### Table of maximum atomic spin moment and Fermi velocity for crystals that contain iron

Here we list 6 crystals that contain iron together with their maximum atomic spin moment and Fermi velocity. The values are results of PBE+D2 calculations that we run in Quantum ESPRESSO 7.5. A relaxation with PBEsol provides the crystal structures for these calculations. The column for mean atomic mass comes from the formula alone.

```
crystal   structure  mean atomic mass (u)  max. spin moment of an atom (μB)  mean Fermi velocity (×10⁵ m/s)
FeCoNiPd       Pmmm                    70                              2.91                             3.4
FeCo      CsCl type                    57                              2.76                             3.5
AlFeCo2     Heusler                    50                              2.74                             6.2
FeCoNi2        R-3m                    58                              2.47                             3.2
FeCoNi         P3m1                    58                              2.43                             2.5
FeCo2         P-3m1                    58                              2.42                             3.1
```

At the top of the range for maximum atomic spin moment stands FeCoNiPd with 2.91 μB. At the bottom stands FeCo2 with 2.42 μB. Crystals with a larger maximum atomic spin moment mostly have a higher Fermi velocity as well. One departure is seen for FeCoNiPd, whose maximum atomic spin moment of 2.91 μB is larger than the 2.74 μB of AlFeCo2, while its Fermi velocity of 3.4 ×10⁵ m/s is lower than the 6.2 ×10⁵ m/s of AlFeCo2.